# Results for films with (010) faces: electron affinity, minimum direct gap and ionisation energy

Using HSE06 in VASP 6.6.1, we calculate the electron affinity, minimum direct gap and ionisation energy for each of 7 films with (010) faces. The table shows the values. The crystal structures come from an earlier relaxation with PBE.

```
crystal,crystal structure,film,electron affinity (eV),minimum direct gap (eV),ionisation energy (eV)
SiGeSn(010),Cm,"4.2 Å, H-capped",2.870,2.7,5.42
Si4GeSn(010),Imm2,"4.0 Å, H-capped",2.933,2.3,5.24
Pb5TeS4(010),C2/m,4.3 Å,2.978,2.3,5.21
GeSnN2(010),Ima2,3.9 Å,3.666,2.1,5.44
Al2Ga2InAs5(010),Cm,8.2 Å,3.786,1.8,5.56
Al4InAs2P3(010),Cm,8.0 Å,3.908,2.2,5.96
In3AsP2(010),Imm2,12.8 Å,4.005,1.4,5.43
```

SiGeSn(010) has the largest minimum direct gap in the table, 2.7 eV, and In3AsP2(010) has the smallest minimum direct gap, 1.4 eV. The electron affinity tends to fall as the minimum direct gap rises: where the minimum direct gap is larger, the electron affinity is mostly smaller.

Al4InAs2P3(010) and GeSnN2(010) go against this tendency. The minimum direct gap of Al4InAs2P3(010) is larger (2.2 eV against 2.1 eV), yet its electron affinity is larger (3.908 eV against 3.666 eV). For the remaining crystals the mean minimum direct gap is 2.4 eV, while for the 3 that contain indium it is 1.8 eV.